Calculations with PET-MAD-S 1.6 in UPET 0.3.1 provided the density, minimum optical phonon frequency and lattice parameter a of 9 crystals of space group Immm that contain molybdenum, which are summarized in the table below.

```
crystal	density (g/cm³)	min. optical phonon at Γ (cm⁻¹)	a (Å)
WMo3Si8	7.25	180.39	4.5343
NbMo3	9.72	149.83	3.1854
ZrMo4N5	8.50	-247.14	3.0201
W3MoSi8	9.07	167.70	4.5265
WMo3	12.34	110.52	3.1619
TiMo3	8.80	177.77	3.1578
AlMo3	8.45	178.72	3.1804
Nb4MoN5	8.33	-282.25	3.0800
VMo3	9.33	166.34	3.1141
```

When the crystals are compared pairwise, the one with the larger lattice parameter a mostly has the higher minimum optical phonon frequency too. Not every pair follows the rule. For NbMo3 the lattice parameter a is 3.1854 Å and for TiMo3 it is 3.1578 Å, yet the minimum optical phonon frequency of NbMo3 (149.83 cm⁻¹) is lower than that of TiMo3 (177.77 cm⁻¹). A further exception appears for W3MoSi8 and AlMo3. Here W3MoSi8 has a larger lattice parameter a, 4.5265 Å compared with 3.1804 Å, but a minimum optical phonon frequency that is lower, 167.70 cm⁻¹ compared with 178.72 cm⁻¹. Although Nb4MoN5 and VMo3 are very close in lattice parameter a, at 3.0800 Å and 3.1141 Å, their values of the minimum optical phonon frequency, -282.25 cm⁻¹ and 166.34 cm⁻¹, are clearly apart. The minimum optical phonon frequency ranges from -282.25 cm⁻¹ for Nb4MoN5 to 180.39 cm⁻¹ for WMo3Si8.

When reading the phonon table, treat each negative frequency as an imaginary one. A structure with an imaginary frequency is not stable in this form.